Computed mean nearest-neighbour distance and density in crystals that contain tellurium

Calculations with r2SCAN+D3(BJ) in VASP 6.6.1 give the mean nearest-neighbour distance and density of the 7 crystals that contain tellurium listed here. The mean atomic mass requires no calculation beyond the formula, so it is not a computed result.

```json
[
  {"crystal": "PtWTe4", "structure": "P2_1/m", "mean atomic mass (u)": 148.22, "mean nearest-neighbour distance (Å)": 2.69, "density (g/cm³)": 9.3},
  {"crystal": "ReMoTe4", "structure": "Cm", "mean atomic mass (u)": 132.09, "mean nearest-neighbour distance (Å)": 2.69, "density (g/cm³)": 8.5},
  {"crystal": "NbTe2", "structure": "P6_3/mmc", "mean atomic mass (u)": 116.04, "mean nearest-neighbour distance (Å)": 2.80, "density (g/cm³)": 7.1},
  {"crystal": "SnTe2", "structure": "P6_3mc", "mean atomic mass (u)": 124.64, "mean nearest-neighbour distance (Å)": 2.96, "density (g/cm³)": 6.5},
  {"crystal": "InSb3Te6", "structure": "Cm", "mean atomic mass (u)": 124.57, "mean nearest-neighbour distance (Å)": 2.98, "density (g/cm³)": 6.4},
  {"crystal": "LaTe2", "structure": "P6_3/mmc", "mean atomic mass (u)": 131.37, "mean nearest-neighbour distance (Å)": 3.21, "density (g/cm³)": 5.8},
  {"crystal": "TeSe2", "structure": "C2", "mean atomic mass (u)": 95.18, "mean nearest-neighbour distance (Å)": 2.48, "density (g/cm³)": 5.5}
]
```

As a rule, the crystals with the higher density are also those whose mean atomic mass is higher. The trend does not hold everywhere. Compared with LaTe2, NbTe2 has a higher density (7.1 g/cm³ against 5.8 g/cm³), but its mean atomic mass is lower (116.04 u against 131.37 u). Density equals the mean atomic mass divided by the volume per atom. For LaTe2 the volume per atom is 37.7 Å³, against 27.1 Å³ for NbTe2, and this explains why LaTe2 is the less dense crystal despite its heavier atoms. The density ranges from 5.5 g/cm³ for TeSe2 to 9.3 g/cm³ for PtWTe4.